For 8 crystals that contain mercury I calculated the transverse speed of sound, elastic constant C13, minimum optical phonon frequency and elastic constant C33 with PBE, using CP2K. The results are in the table.

| crystal | transverse speed of sound (km/s) | C13 (GPa) | min. optical phonon at Γ (cm⁻¹) | C33 (GPa) |
|---|---|---|---|---|
| HgTe (P3_221) | 1.1 | 15 | 15.4 | 42.76 |
| Hg4TeSeS2 (P3m1) | 1.3 | 29 | 15.5 | 72.13 |
| CdHg2Te2Se (P3m1) | 1.4 | 24 | 19.1 | 60.84 |
| CdHgTeS (P3m1) | 1.4 | 27 | 21.6 | 71.38 |
| GaInHgTe4 (I-4) | 1.5 | 20 | 42.3 | 36.77 |
| CdHgSeS (P3m1) | 1.5 | 32 | 28.3 | 78.13 |
| ZnCdHgTe3 (P3m1) | 1.6 | 24 | 24.3 | 70.80 |
| HfCu2HgS4 (I-42m) | 1.7 | 58 | 39.4 | 83.62 |

HfCu2HgS4 has the highest elastic constant C33 in the table, 83.62 GPa, and GaInHgTe4 has the lowest elastic constant C33, 36.77 GPa. Sorting by elastic constant C13 roughly sorts by elastic constant C33 too, since higher elastic constants C13 tend to come with higher elastic constants C33. One pair that does not fit is GaInHgTe4 (elastic constant C13 20 GPa, elastic constant C33 36.77 GPa) and HgTe (elastic constant C13 15 GPa, elastic constant C33 42.76 GPa). The elastic constant C13 of GaInHgTe4 is higher, and still its elastic constant C33 is lower. Averaged over the 4 crystals that contain sulfur, the elastic constant C33 is 76.31 GPa. For the rest it is 52.79 GPa.